**Volume per atom, elastic constant C13 and Poisson's ratio for a set of crystals that contain boron**

The table lists 18 crystals that contain boron. For each one it gives the volume per atom, elastic constant C13 and Poisson's ratio. All values were calculated with PET-OMat-S in UPET.

```json
[
  {"crystal": "InBSb2", "structure": "R3m", "volume per atom (Å³)": 25.96, "C13 (GPa)": 51, "Poisson's ratio": 0.346},
  {"crystal": "InBSb2", "structure": "P3m1", "volume per atom (Å³)": 25.77, "C13 (GPa)": 51, "Poisson's ratio": 0.348},
  {"crystal": "Ga6BSb4As3", "structure": "R3m", "volume per atom (Å³)": 25.63, "C13 (GPa)": 26, "Poisson's ratio": 0.240},
  {"crystal": "Al2B3Sb5", "structure": "R3m", "volume per atom (Å³)": 22.74, "C13 (GPa)": 43, "Poisson's ratio": 0.267},
  {"crystal": "NbGe2B", "structure": "P3m1", "volume per atom (Å³)": 17.45, "C13 (GPa)": 38, "Poisson's ratio": 0.332},
  {"crystal": "AlGa2B2P5", "structure": "R3m", "volume per atom (Å³)": 17.04, "C13 (GPa)": 52, "Poisson's ratio": 0.243},
  {"crystal": "B5SbAs3P", "structure": "R3m", "volume per atom (Å³)": 14.40, "C13 (GPa)": 40, "Poisson's ratio": 0.159},
  {"crystal": "LaVBN", "structure": "P4/nmm", "volume per atom (Å³)": 14.17, "C13 (GPa)": 48, "Poisson's ratio": 0.272},
  {"crystal": "Li2YB2C", "structure": "I4/mmm", "volume per atom (Å³)": 12.85, "C13 (GPa)": 12, "Poisson's ratio": 0.295},
  {"crystal": "NbRuB", "structure": "P-62m", "volume per atom (Å³)": 12.44, "C13 (GPa)": 226, "Poisson's ratio": 0.308},
  {"crystal": "Ta2Nb2WB5", "structure": "R-3m", "volume per atom (Å³)": 12.00, "C13 (GPa)": 169, "Poisson's ratio": 0.240},
  {"crystal": "NbMnB", "structure": "P-62m", "volume per atom (Å³)": 11.25, "C13 (GPa)": 158, "Poisson's ratio": 0.225},
  {"crystal": "WB", "structure": "I4_1/amd", "volume per atom (Å³)": 10.50, "C13 (GPa)": 241, "Poisson's ratio": 0.280},
  {"crystal": "MoB", "structure": "I4_1/amd", "volume per atom (Å³)": 10.38, "C13 (GPa)": 200, "Poisson's ratio": 0.263},
  {"crystal": "ScBO3", "structure": "R-3c", "volume per atom (Å³)": 10.28, "C13 (GPa)": 98, "Poisson's ratio": 0.288},
  {"crystal": "Ga5B2N7", "structure": "R3m", "volume per atom (Å³)": 10.09, "C13 (GPa)": 91, "Poisson's ratio": 0.408},
  {"crystal": "Al3GaB2N6", "structure": "P3m1", "volume per atom (Å³)": 9.30, "C13 (GPa)": 99, "Poisson's ratio": 0.297},
  {"crystal": "ScGaB2N4", "structure": "P-42m", "volume per atom (Å³)": 9.16, "C13 (GPa)": 157, "Poisson's ratio": 0.396}
]
```

The Poisson's ratio ranges from 0.159 for B5SbAs3P up to 0.408 for Ga5B2N7. The Poisson's ratio and the volume per atom vary here without a clear connection. Al2B3Sb5 and MoB have nearly the same Poisson's ratio, 0.267 and 0.263. Their volume per atom differs clearly, though: 22.74 Å³ against 10.38 Å³.